## A table of density, band gap and lattice parameter a for crystals of space group I-42m that contain oxygen

For 6 crystals of space group I-42m that contain oxygen, the density, band gap and lattice parameter a were calculated with AM05 using SIESTA 5.4.2, and the results are collected in the following table. The mean atomic mass follows from the chemical formula alone and is not a result of the calculations.

| crystal | density (g/cm³) | band gap (eV) | mean atomic mass (u) | a (Å) |
|---|---|---|---|---|
| MgZn3O4 | 4.9 | 1.448 | 36 | 4.571 |
| GeNi2O4 | 4.8 | 0.000 | 36 | 4.801 |
| KLaTi2O6 | 5.2 | 1.898 | 37 | 5.475 |
| Cu2GeO4 | 5.3 | 0.000 | 38 | 5.240 |
| Zn2GeO4 | 4.8 | 2.125 | 38 | 4.761 |
| KLaZr2O6 | 5.5 | 3.604 | 46 | 5.723 |

At one end of the range lies KLaZr2O6, with a lattice parameter a of 5.723 Å. At the other lies MgZn3O4, with 4.571 Å. In most cases, a crystal with a larger lattice parameter a also has a higher density. An exception to the tendency is found in GeNi2O4 and MgZn3O4, where the lattice parameter a is larger for GeNi2O4 (4.801 Å versus 4.571 Å) while the density of GeNi2O4 is lower (4.8 g/cm³ versus 4.9 g/cm³). Band gaps calculated with AM05 are usually smaller than measured ones.